We consider 6 crystals of space group Amm2 that contain carbon. Their volume per atom and formation energy, given in the table, are results of optB88-vdW calculations carried out in CP2K.

\begin{tabular}{lrr}
\hline
crystal & volume per atom (Å³) & formation energy (eV/atom) \\
\hline
Ti4TeSe3C2 & 20.9 & -0.72 \\
TaNb2C3 & 11.7 & -0.28 \\
YIrC2 & 13.6 & -0.39 \\
Zr3HfCN3 & 12.2 & -1.86 \\
Ti4Te3SeC2 & 22.6 & -0.64 \\
Zr3HfC3N & 12.6 & -1.37 \\
\hline
\end{tabular}

No consistent connection between the volume per atom and the formation energy can be discerned in these data. Of the crystals in the table, Ti4Te3SeC2 has the largest volume per atom, at 22.6 Å³, and TaNb2C3 the smallest, at 11.7 Å³.